This table holds calculated minimum direct gaps for 11 crystals that contain aluminium. I ran the calculations in GPAW at the HSE06@PBE level. The crystal structures come from an earlier relaxation with PBEsol. The mean atomic mass in the table is not a calculated result. It follows from the formula.

| crystal | structure | mean atomic mass (u) | minimum direct gap (eV) |
|---|---|---|---|
| Al2SiO5 | P-1 | 20.26 | 7.718 |
| YAlO3 | R-3 | 32.78 | 6.756 |
| Al3Ga3WO12 | R3 | 35.05 | 4.898 |
| Al3Ga2AsP4 | Cm | 41.92 | 2.684 |
| Y3Al2InN6 | P3m1 | 43.30 | 2.398 |
| Y4AlInN6 | P3m1 | 48.46 | 2.317 |
| AlIn2N3 | R3 | 49.77 | 1.663 |
| AlInP2 | R3m | 50.94 | 2.399 |
| HfAl2PbO6 | I-42m | 53.56 | 4.630 |
| YAl2Ga2InAs6 | Cm | 70.56 | 1.299 |
| Al5InSb6 | P31m | 81.69 | 1.432 |

Of the crystals listed, Al2SiO5 has the largest minimum direct gap (7.718 eV) and YAl2Ga2InAs6 the smallest minimum direct gap (1.299 eV). I find that a higher mean atomic mass usually goes with a smaller minimum direct gap here.

The tendency does not hold for HfAl2PbO6 and Y3Al2InN6. The mean atomic mass of HfAl2PbO6 is higher (53.56 u against 43.30 u), but its minimum direct gap (4.630 eV) is larger than that of Y3Al2InN6 (2.398 eV). The 4 crystals that contain oxygen have a mean minimum direct gap of 6.000 eV, the others one of 2.027 eV.